## Data set of crystals of three elements with minimum direct gap and effective electron mass

Listed below are the minimum direct gap and effective electron mass of 15 crystals of three elements, as calculated with PBEsol+D3(BJ) in GPAW. Before these calculations, the crystal structures had been relaxed with PBE+D3(BJ). Unlike the other columns, the mean atomic mass was not calculated but taken from the formula.

```json
[
  {"crystal": "In2SeS", "structure": "P6_3mc", "minimum direct gap (eV)": 0.470, "electron mass (mₑ)": 0.09, "mean atomic mass (u)": 85.17},
  {"crystal": "Bi2Te2S", "structure": "R3m", "minimum direct gap (eV)": 0.523, "electron mass (mₑ)": 0.13, "mean atomic mass (u)": 141.04},
  {"crystal": "Rb5PBr2", "structure": "P4/mmm", "minimum direct gap (eV)": 0.597, "electron mass (mₑ)": 0.24, "mean atomic mass (u)": 77.27},
  {"crystal": "ZnSiN2", "structure": "R3m", "minimum direct gap (eV)": 0.704, "electron mass (mₑ)": 0.22, "mean atomic mass (u)": 30.37},
  {"crystal": "CdB2I8", "structure": "P-3m1", "minimum direct gap (eV)": 0.716, "electron mass (mₑ)": 0.29, "mean atomic mass (u)": 104.48},
  {"crystal": "InAuCl4", "structure": "C2/m", "minimum direct gap (eV)": 0.840, "electron mass (mₑ)": 0.45, "mean atomic mass (u)": 75.60},
  {"crystal": "Sn2SeS3", "structure": "P3m1", "minimum direct gap (eV)": 1.006, "electron mass (mₑ)": 0.32, "mean atomic mass (u)": 68.76},
  {"crystal": "B4PN3", "structure": "Imm2", "minimum direct gap (eV)": 1.102, "electron mass (mₑ)": 0.33, "mean atomic mass (u)": 14.53},
  {"crystal": "MgGeBr6", "structure": "R3", "minimum direct gap (eV)": 1.370, "electron mass (mₑ)": 0.55, "mean atomic mass (u)": 72.04},
  {"crystal": "ZnSnO2", "structure": "P4/nmm", "minimum direct gap (eV)": 1.423, "electron mass (mₑ)": 0.37, "mean atomic mass (u)": 54.02},
  {"crystal": "AlGa5N6", "structure": "P-6m2", "minimum direct gap (eV)": 1.659, "electron mass (mₑ)": 0.17, "mean atomic mass (u)": 38.30},
  {"crystal": "ZnSnO2", "structure": "P4mm", "minimum direct gap (eV)": 1.772, "electron mass (mₑ)": 0.33, "mean atomic mass (u)": 54.02},
  {"crystal": "Cd2I3Cl", "structure": "R-3m", "minimum direct gap (eV)": 1.816, "electron mass (mₑ)": 0.44, "mean atomic mass (u)": 106.83},
  {"crystal": "InB7N8", "structure": "Cmm2", "minimum direct gap (eV)": 2.770, "electron mass (mₑ)": 0.73, "mean atomic mass (u)": 18.91},
  {"crystal": "Li4I3Cl", "structure": "P3m1", "minimum direct gap (eV)": 4.232, "electron mass (mₑ)": 0.38, "mean atomic mass (u)": 55.49}
]
```

Crystals with a larger effective electron mass mostly have a larger minimum direct gap as well, though the rule does not hold for every pair. For InAuCl4 and AlGa5N6 the tendency is reversed: effective electron mass 0.45 mₑ against 0.17 mₑ, minimum direct gap 0.840 eV against 1.659 eV, so InAuCl4 has the larger effective electron mass but the smaller minimum direct gap. Averaged over the 3 crystals that contain sulfur, the effective electron mass is 0.18 mₑ, against 0.38 mₑ for the rest.